# Calculated density, Poisson's ratio and volume per atom for crystals of space group Cm

For 15 crystals of space group Cm I computed the density, Poisson's ratio and volume per atom with SevenNet-0 in SevenNet 0.13.0, and the results are collected in the table below. The mean atomic mass in the table is not a calculated result but follows directly from the formula.

```
crystal        density (g/cm³)  mean atomic mass (u)  Poisson's ratio  volume per atom (Å³)
NbSb3O10                   5.1                 44.16           0.3765                 14.47
Zn2Al3GaO8                 4.7                 29.24           0.3530                 10.31
CaMg2ZnCd2O6               4.5                 39.57           0.3707                 14.68
Ga4P3F3                    4.0                 42.88           0.3335                 17.87
Mg2Al3InO8                 4.1                 26.60           0.3258                 10.75
Si7Ge4Pb                   4.1                 57.86           0.3293                 23.18
Ag2HgSiTe2SeO              6.2                 99.32           0.3731                 26.80
TiSiN2O                    3.0                 23.99           0.2930                 13.42
MgIn2Cd2SiO8               5.7                 45.35           0.3631                 13.15
Sn4Te3SeS4                 5.2                 88.74           0.3212                 28.39
Hg5Te3Se2                  7.4                154.37           0.3941                 34.52
Al2Ga3Sb4As                4.8                 82.51           0.3272                 28.67
Mg2ZnCd3O6                 5.2                 45.60           0.3721                 14.49
Ag2HgSiTeSe2O              6.0                 93.24           0.3543                 25.76
Al3InO6                    4.5                 29.18           0.3096                 10.88
```

There is a general tendency for the Poisson's ratio to be higher where the density is higher, with some exceptions. One pair that goes against the trend is Sn4Te3SeS4 and CaMg2ZnCd2O6. The density is 5.2 g/cm³ for Sn4Te3SeS4 and 4.5 g/cm³ for CaMg2ZnCd2O6, while the Poisson's ratio is 0.3212 and 0.3707, so the Poisson's ratio of Sn4Te3SeS4 is lower despite its higher density.

Taking only the 3 crystals that contain mercury, the average Poisson's ratio is 0.3738, compared with 0.3396 for those that do not. Hg5Te3Se2 has the highest Poisson's ratio in the table at 0.3941, while TiSiN2O has the lowest at 0.2930.